We calculated the band gap, electron affinity and ionisation energy of 8 films that contain magnesium with HSE06+D3(BJ), running the calculations in VASP 6.6.1. The table gathers the results. The geometry of each crystal comes from an earlier relaxation with PBEsol, a separate method.

```json
[
  {"crystal": "Mg2Ge(111)", "crystal structure": "antifluorite", "film": "11.0 Å", "band gap (eV)": 0.952, "electron affinity (eV)": 2.571, "ionisation energy (eV)": 3.523},
  {"crystal": "MgZn2O3(10-10)", "crystal structure": "–", "film": "10 Å, Zn at the surface", "band gap (eV)": 1.059, "electron affinity (eV)": 4.954, "ionisation energy (eV)": 6.013},
  {"crystal": "MgGeN2(11-20)", "crystal structure": "P3m1", "film": "9.6 Å", "band gap (eV)": 1.973, "electron affinity (eV)": 3.648, "ionisation energy (eV)": 5.621},
  {"crystal": "MgSnO2(010)", "crystal structure": "P2_1/m", "film": "5.3 Å", "band gap (eV)": 2.284, "electron affinity (eV)": 2.758, "ionisation energy (eV)": 5.041},
  {"crystal": "Mg4TeSe3(010)", "crystal structure": "Cm", "film": "6.5 Å", "band gap (eV)": 3.565, "electron affinity (eV)": 2.964, "ionisation energy (eV)": 6.529},
  {"crystal": "MgZn3SeS3(010)", "crystal structure": "Cm", "film": "9.7 Å", "band gap (eV)": 3.731, "electron affinity (eV)": 3.044, "ionisation energy (eV)": 6.775},
  {"crystal": "MgO(11-20)", "crystal structure": "wurtzite", "film": "6.6 Å", "band gap (eV)": 4.559, "electron affinity (eV)": 2.212, "ionisation energy (eV)": 6.770},
  {"crystal": "MgF2(001)", "crystal structure": "rutile", "film": "4.6 Å", "band gap (eV)": 7.588, "electron affinity (eV)": 1.595, "ionisation energy (eV)": 9.183}
]
```

The largest band gap belongs to MgF2(001) (7.588 eV), the smallest to Mg2Ge(111) (0.952 eV). In this table, ionisation energy and band gap tend to move in the same direction, with a higher ionisation energy in most cases pairing with a larger band gap. The trend breaks for MgZn2O3(10-10) and MgSnO2(010): MgZn2O3(10-10) has a higher ionisation energy (6.013 eV, against 5.041 eV for MgSnO2(010)), but the band gap of MgZn2O3(10-10) is smaller, at 1.059 eV against 2.284 eV.